Minimum direct gap and mean nearest-neighbour distance for single layers that contain selenium

Calculated values of minimum direct gap and mean nearest-neighbour distance are reported here for 12 single layers that contain selenium. They were obtained with VASP at the SCAN level.

| crystal | minimum direct gap (eV) | mean nearest-neighbour distance (Å) |
|---|---|---|
| InBiTeSe2 | 1.3 | 2.84 |
| AlGaTl2Te2Se2 | 1.0 | 2.55 |
| Sc2Te2Se | 1.4 | 2.79 |
| Bi2Te2Se | 1.3 | 3.02 |
| SnSe2 | 1.4 | 2.72 |
| PtSe2 | 1.9 | 2.49 |
| BiAsTeSe2 | 1.3 | 2.80 |
| GaTlSeS | 1.7 | 2.53 |
| GaInSeS | 2.3 | 2.50 |
| AlGaIn2Te2Se2 | 1.5 | 2.57 |
| GaBiTeSe2 | 0.9 | 2.76 |
| Sb2Te2Se | 1.0 | 2.96 |

The mean nearest-neighbour distance ranges from 2.49 Å for PtSe2 to 3.02 Å for Bi2Te2Se. On the whole, the mean nearest-neighbour distance tends to be smaller where the minimum direct gap is larger. A comparison of Sc2Te2Se and AlGaTl2Te2Se2 runs against this tendency. Sc2Te2Se has the larger minimum direct gap of the two (1.4 eV against 1.0 eV), while its mean nearest-neighbour distance (2.79 Å) is larger than that of AlGaTl2Te2Se2 (2.55 Å). The same departure from the trend is seen for Bi2Te2Se and GaBiTeSe2: the minimum direct gap is larger for Bi2Te2Se (1.3 eV) than for GaBiTeSe2 (0.9 eV), but the mean nearest-neighbour distance of Bi2Te2Se (3.02 Å) is larger than that of GaBiTeSe2 (2.76 Å).